This table holds calculated values, not measured ones: the formation energies of 14 crystals of space group P4/nmm, obtained with rev-vdW-DF2 in VASP. Unlike the other columns, the mean atomic mass follows from the formula alone.

| crystal | mean atomic mass (u) | formation energy (eV/atom) |
|---|---|---|
| CuSn2O3 | 58 | -1.15 |
| CaPbCl4 | 65 | -1.73 |
| ZnCdO2 | 52 | -0.94 |
| GePbO2 | 78 | -1.18 |
| CuGeO2 | 42 | -0.88 |
| SnPbF4 | 67 | -2.41 |
| FeS | 44 | -0.62 |
| ZnCuO2 | 40 | -0.86 |
| CuO | 40 | -0.55 |
| ZnPtO2 | 73 | -0.64 |
| InSb | 118 | 0.11 |
| CdCuO2 | 52 | -0.63 |
| ZnO | 41 | -1.15 |
| BSb | 66 | 0.90 |

The highest formation energy in the table belongs to BSb, at 0.90 eV/atom, and the lowest to SnPbF4, at -2.41 eV/atom. In this table I see no clear relation between the formation energy and the mean atomic mass. The 3 crystals that contain lead have a mean formation energy of -1.77 eV/atom, the others one of -0.58 eV/atom.